# Density of states near the Fermi level, volume per atom and density of crystals of space group Cmmm

The density of states near the Fermi level, volume per atom and density in the following table were computed in the unnamed code with PBEsol, for 15 crystals of space group Cmmm. The mean atomic mass needs no calculation of this kind, since it follows from the formula of each crystal.

\begin{tabular}{lrrrr}
\hline
crystal & DOS within 0.2 eV of the Fermi level (states/eV per atom) & volume per atom (Å³) & density (g/cm³) & mean atomic mass (u) \\
\hline
TaBiSe4 & 0.223 & 27.5 & 7.106 & 117.6 \\
NbSbS4 & 0.301 & 22.5 & 4.216 & 57.2 \\
ZrHfTi2N4 & 0.402 & 10.6 & 8.264 & 52.7 \\
NbW7 & 0.414 & 15.9 & 18.041 & 172.5 \\
NbW5 & 0.418 & 15.9 & 17.575 & 168.7 \\
Ti3MoN4 & 0.422 & 9.4 & 6.518 & 36.9 \\
ZrHfNb2N4 & 0.426 & 11.0 & 9.614 & 63.9 \\
TaAl2 & 0.453 & 15.8 & 8.221 & 78.3 \\
Cr2AlB2 & 0.470 & 9.2 & 5.484 & 30.5 \\
W3Mo & 0.498 & 15.6 & 17.225 & 161.9 \\
La3Sn7 & 0.527 & 27.4 & 7.561 & 124.8 \\
TiW7 & 0.564 & 15.7 & 17.670 & 166.8 \\
Ta2Se5 & 0.580 & 27.5 & 6.524 & 108.1 \\
AlWSe4 & 0.701 & 21.8 & 6.680 & 87.8 \\
ZrHfV4Co4 & 0.810 & 14.2 & 8.301 & 70.9 \\
\hline
\end{tabular}

Knowing the mean atomic mass of one of these crystals doesn't tell you much about its density of states near the Fermi level. ZrHfV4Co4 has the highest density of states near the Fermi level in the table, 0.810 states/eV per atom, and TaBiSe4 the lowest, 0.223 states/eV per atom.